### The linear thermal expansion coefficient at 300 K, heat capacity at 300 K, Debye temperature and volume per atom of crystals that contain antimony from calculation

The table lists the linear thermal expansion coefficient at 300 K, heat capacity at 300 K, Debye temperature and volume per atom of 9 crystals that contain antimony, calculated with PET-OMAD-S in UPET 0.3.1.

| crystal | structure | linear thermal expansion at 300 K (×10⁻⁶/K) | isobaric heat capacity at 300 K (J/(K·mol of atoms)) | elastic Debye temperature (K) | volume per atom (Å³) |
|---|---|---|---|---|---|
| NaLi5Sb2 | P3m1 | 24.89 | 23.03 | 305.1 | 20.8 |
| Sc2SbP | P4/mmm | 10.56 | 23.53 | 371.9 | 21.4 |
| IrSbTe | P2_13 | 6.94 | 24.04 | 308.1 | 22.0 |
| V3Sb | Pm-3n | 8.75 | 23.05 | 446.9 | 14.4 |
| Ga4SbAs3 | P3m1 | 5.58 | 23.58 | 283.2 | 24.1 |
| In4SbAs3 | I-42m | 6.58 | 24.01 | 223.6 | 29.7 |
| Ba2Mg4SbAs3 | Cm | 14.60 | 24.08 | 284.7 | 27.8 |
| NiSbS | P2_13 | 11.09 | 23.45 | 373.3 | 16.8 |
| Al2GaSb3 | P3m1 | 4.14 | 23.16 | 262.6 | 28.9 |

Across the table, the Debye temperature mostly decreased where the volume per atom increased. The tendency did not hold for Sc2SbP compared with NaLi5Sb2: with a larger volume per atom (21.4 Å³ against 20.8 Å³), Sc2SbP had a higher Debye temperature, 371.9 K against 305.1 K. Of the crystals listed, In4SbAs3 had the largest volume per atom (29.7 Å³) and V3Sb the smallest (14.4 Å³). Averaged over the 3 crystals that contain arsenic, the volume per atom was 27.2 Å³. The remaining crystals averaged 20.7 Å³.